Calculated elastic constant C11 and volume per atom of crystals of space group P-3m1

The table collects calculated elastic constant C11 and volume per atom for 12 crystals of space group P-3m1. The method was PBE, and the program SIESTA. The mean atomic mass needs no calculation of this kind, since it follows from the formula alone.

```
crystal   C11 (GPa)  mean atomic mass (u)  volume per atom (Å³)
Mg3Sb2        71.86                 63.29                  27.0
Mg3As2        91.30                 44.55                  22.0
CdSn2S3       99.74                 74.33                  23.8
Mg3P2        111.67                 26.97                  20.0
Si2Sn        123.84                 58.29                  25.6
Si2Ge        164.01                 42.93                  21.8
ScTaS2       205.89                 72.51                  16.4
Li2SnN2      255.80                 32.12                  10.6
YIn2N3       289.46                 60.09                  13.8
Ta2Mo        298.88                152.62                  17.4
Li2HfN2      358.58                 44.08                  10.2
Hf2TiCN2     483.10                 74.15                  11.4
```

By and large, the elastic constant C11 falls as the volume per atom rises in this table, so that a larger volume per atom usually means a lower elastic constant C11. Compare Si2Sn with Mg3As2. The volume per atom of Si2Sn is 25.6 Å³, that of Mg3As2 22.0 Å³, and yet the elastic constant C11 of Si2Sn (123.84 GPa) is higher than that of Mg3As2 (91.30 GPa). In the series Mg3P2 111.67 GPa, Mg3As2 91.30 GPa, Mg3Sb2 71.86 GPa, only one element changes, moving down its group, and the elastic constant C11 falls at each step.

PBE usually gives volumes slightly larger than measured, and so densities that are slightly too low.